Outward shift of the neighbours, maximum shift of a host atom and defect formation energy: calculated values for germanium vacancies in crystals that contain germanium

The 12 germanium vacancies in crystals that contain germanium in this table are compared by outward shift of the neighbours, maximum shift of a host atom and defect formation energy. The calculations used PET-MAD-S 1.6 and were run in UPET 0.3.1.

| crystal | crystal structure | defect | mean outward shift of neighbours (Å) | max. shift of a host atom (Å) | defect formation energy (eV) |
|---|---|---|---|---|---|
| SiGe | I-4m2 | Ge vacancy (next to 4 Ge), cell of 29 atoms | -0.4 | 0.407 | 2.853 |
| Si3Ge2C | I-4m2 | Ge vacancy, cell of 29 atoms | -0.3 | 0.527 | 1.016 |
| Si5Ge2 | R3m | Ge vacancy (site 2 of 4), cell of 41 atoms | -0.6 | 2.239 | 3.222 |
| BaSrGe2O6 | P4/mmm | Ge vacancy, cell of 39 atoms | 0.2 | 0.314 | 8.903 |
| SiGe7 | P3m1 | Ge vacancy (site 5 of 7), cell of 31 atoms | -0.3 | 0.313 | 2.823 |
| Si3Ge5 | Cm | Ge vacancy (site 4 of 5), cell of 31 atoms | -0.4 | 0.469 | 3.268 |
| Si3Ge5Sn2 | Imm2 | Ge vacancy (site 2 of 3), cell of 29 atoms | -0.4 | 1.299 | 2.215 |
| SiGe3 | Imm2 | Ge vacancy (next to 2 Ge and 2 Si), cell of 31 atoms | -0.2 | 0.535 | 3.104 |
| Si2Ge | P-3m1 | Ge vacancy, +1% biaxial strain in the (0001) plane, cell of 23 atoms | -0.2 | 0.306 | 3.776 |
| GeSnSe4 | I-4 | Ge vacancy, +0.8% biaxial strain in the (001) plane, cell of 29 atoms | -0.6 | 0.885 | 2.110 |
| Si2GeC | P-4m2 | Ge vacancy, cell of 31 atoms | -0.3 | 0.451 | 0.193 |
| V3Ge | Pm-3n | Ge vacancy, cell of 31 atoms | 0.0 | 0.038 | 2.919 |

There is a general tendency for the maximum shift of a host atom to be smaller where the outward shift of the neighbours is larger. The Ge vacancy in SiGe3 and the Ge vacancy in SiGe run against this tendency. Although the outward shift of the neighbours of the Ge vacancy in SiGe3 is larger, -0.2 Å as against -0.4 Å, its maximum shift of a host atom (0.535 Å) is larger than that of the Ge vacancy in SiGe (0.407 Å). Of the crystals listed, the Ge vacancy in Si5Ge2 has the largest maximum shift of a host atom, 2.239 Å, and the Ge vacancy in V3Ge has the smallest, 0.038 Å.

The defects carry no charge, and the atoms added or removed are exchanged with the pure elements.